### Mean nearest-neighbour distance, Poisson's ratio and transverse speed of sound across crystals that contain oxygen

The table lists mean nearest-neighbour distance, Poisson's ratio and transverse speed of sound for 8 crystals that contain oxygen. We compute every value with rVV10, running the unnamed code.

| crystal | structure | mean nearest-neighbour distance (Å) | Poisson's ratio | transverse speed of sound (km/s) |
|---|---|---|---|---|
| SnO | Pnma | 2.1629 | 0.2634 | 1.4 |
| BiSbAs2O8 | Pm | 1.7919 | 0.2646 | 2.2 |
| La2MnCdO6 | R-3 | 2.0567 | 0.3812 | 2.3 |
| ZnWO4 | P2/c | 1.8910 | 0.3496 | 2.5 |
| Ta2O5 | C2/m | 1.9306 | 0.3717 | 2.8 |
| V2O5 | P-1 | 1.6858 | 0.3146 | 2.9 |
| Nb2O5 | C2/m | 1.8757 | 0.3488 | 3.4 |
| Ba2TiRuO6 | P4/mmm | 2.1732 | 0.2553 | 3.8 |

In this table, transverse speed of sound and Poisson's ratio don't track each other in any clear way. Of all these crystals, SnO shows the lowest transverse speed of sound at 1.4 km/s, while Ba2TiRuO6 reaches 3.8 km/s, the highest transverse speed of sound here.